# The ionisation energy, mean nearest-neighbour distance, band gap and electron affinity of sheets that contain bismuth

This section collects the ionisation energy, mean nearest-neighbour distance, band gap and electron affinity of 14 sheets that contain bismuth. Every value was obtained from PBE calculations carried out in GPAW 26.7.0.

| crystal | ionisation energy (eV) | mean nearest-neighbour distance (Å) | band gap (eV) | electron affinity (eV) |
|---|---|---|---|---|
| BaBi2O4 | 4.8 | 2.169 | 2.97 | 1.868 |
| BiPTe2Se | 5.1 | 2.877 | 0.59 | 4.462 |
| GeBiSbTe3Se | 5.1 | 2.980 | 0.75 | 4.316 |
| BiAsTe2Se | 5.2 | 2.934 | 0.69 | 4.496 |
| GaGeBiSe4 | 5.3 | 2.637 | 0.57 | 4.760 |
| PbBi2Te4 | 5.4 | 3.155 | 1.00 | 4.440 |
| GeBiSbTe2Se2 | 5.5 | 2.913 | 0.89 | 4.654 |
| Bi4Sb2Te3Se6 | 5.7 | 2.897 | 0.88 | 4.821 |
| BiSb3Te2Se2S2 | 5.8 | 2.809 | 0.94 | 4.821 |
| Bi5SbSe9 | 5.8 | 2.882 | 0.75 | 5.064 |
| Bi4TeS5 | 6.3 | 2.819 | 1.02 | 5.286 |
| BiSbBr6 | 6.9 | 2.855 | 2.55 | 4.316 |
| LiBiBr4 | 7.0 | 2.842 | 2.49 | 4.563 |
| BiBr3 | 7.3 | 2.906 | 2.97 | 4.308 |

The two ends of the range in mean nearest-neighbour distance are marked by PbBi2Te4, with 3.155 Å, and by BaBi2O4, with 2.169 Å. Neither a rising nor a falling tendency of the mean nearest-neighbour distance with the electron affinity can be made out in these data.